Here we have 18 films with (11-20) faces that contain phosphorus, and the table gives their electron affinity, surface energy, mean nearest-neighbour distance and ionisation energy as we calculate them with PBEsol in the unnamed plane-wave code.

| crystal | crystal structure | film | electron affinity (eV) | surface energy (J/m²) | mean nearest-neighbour distance (Å) | ionisation energy (eV) |
|---|---|---|---|---|---|---|
| Al4SbP3(11-20) | R3m | 9.9 Å | 4.71 | 0.8 | 2.38 | 4.994 |
| Al2SbP(11-20) | R3m | 10.3 Å | 4.63 | 0.6 | 2.42 | 4.990 |
| CaCdGeP2(11-20) | P6_3mc | 5.9 Å | 4.63 | 0.7 | 2.48 | 4.677 |
| InHgPSe(11-20) | R3m | 12.6 Å | 4.62 | 0.4 | 2.52 | 5.295 |
| CdGeAsP(11-20) | R3m | 4.1 Å | 4.38 | 0.3 | 2.36 | 5.443 |
| Al2GaInP4(11-20) | R3m | 7.9 Å | 4.27 | 0.8 | 2.36 | 5.569 |
| AlGaSbP(11-20) | R3m | 8.3 Å | 4.17 | 0.6 | 2.43 | 5.034 |
| Al2In3As2P3(11-20) | R3m | 8.2 Å | 4.08 | 0.6 | 2.44 | 5.327 |
| AlGa4P5(11-20) | R3m | 3.9 Å | 3.84 | 0.7 | 2.28 | 5.681 |
| Al2GaIn2P5(11-20) | R3m | 4.0 Å | 3.77 | 0.7 | 2.34 | 5.709 |
| Ga5As3P2(11-20) | R3m | 3.9 Å | 3.75 | 0.6 | 2.34 | 5.360 |
| AlIn2P3(11-20) | P3m1 | 4.1 Å | 3.74 | 0.6 | 2.39 | 5.637 |
| CaCuP(11-20) | P6_3/mmc | 6.0 Å | 3.65 | 1.3 | 2.44 | 4.155 |
| Al2In2P3N(11-20) | P3m1 | 3.8 Å | 3.61 | 0.6 | 2.21 | 5.631 |
| Mg3P2(11-20) | P-3m1 | 8.3 Å | 3.46 | 0.9 | 2.54 | 4.369 |
| EuZn2P2(11-20) | P-3m1 | 4.0 Å | 3.10 | 0.9 | 2.45 | 3.363 |
| SrCaCu2P2(11-20) | P-3m1 | 4.0 Å | 2.65 | 1.1 | 2.41 | 3.537 |
| K4ZnP2(11-20) | R-3m | 5.6 Å | 1.44 | 0.3 | 2.72 | 2.039 |

If we scan the ionisation energy column, Al2GaIn2P5(11-20) comes out on top and K4ZnP2(11-20) ends up at the bottom. The table shows a clear tendency. Crystals whose mean nearest-neighbour distance is larger mostly have an ionisation energy that is lower. InHgPSe(11-20) breaks this: its mean nearest-neighbour distance is 2.52 Å against 2.41 Å for SrCaCu2P2(11-20), so it has the larger mean nearest-neighbour distance, yet its ionisation energy of 5.295 eV is higher than the 3.537 eV of SrCaCu2P2(11-20). If we split the table, the 9 crystals that contain aluminium average 5.397 eV in ionisation energy, while the rest average 4.249 eV.